Calculated values of band gap, formation energy, Debye temperature and shear modulus for 12 crystals that contain selenium follow. All runs used r2SCAN in the unnamed plane-wave code.

```
crystal       structure  band gap (eV)  formation energy (eV/atom)  elastic Debye temperature (K)  shear modulus (GPa)
CuSe        zinc blende           0.00                      -0.187                            177                 12.0
HgSe        zinc blende           0.00                      -0.255                            143                 13.6
Hg4SeS3              Cm           0.00                      -0.228                            152                 13.9
HgCdSe2              Cm           0.18                      -0.503                            158                 14.1
MgCd3Se2S2         P3m1           1.41                      -0.989                            214                 16.6
FeCu3Se2S2         Cmm2           0.00                      -0.345                            251                 20.6
Sn4TeSeS6           R3m           0.58                      -0.438                            263                 26.0
Sn4Se3S5            R3m           0.97                      -0.475                            268                 27.2
ZnSe                R3m           1.90                      -0.845                            279                 29.7
Sc2Se3             Immm           0.99                      -1.958                            319                 35.1
Ca3VSe4           Pm-3m           1.82                      -1.906                            347                 38.7
Mg6TeSe5           C2/m           2.03                      -1.363                            375                 43.1
```

- As a rule, a higher Debye temperature goes with a higher shear modulus in this table.
- One exception: CuSe has a higher Debye temperature than Hg4SeS3 (177 K against 152 K), while its shear modulus is lower (12.0 GPa against 13.9 GPa).
- Mg6TeSe5 has the highest Debye temperature in the table (375 K), and HgSe has the lowest (143 K).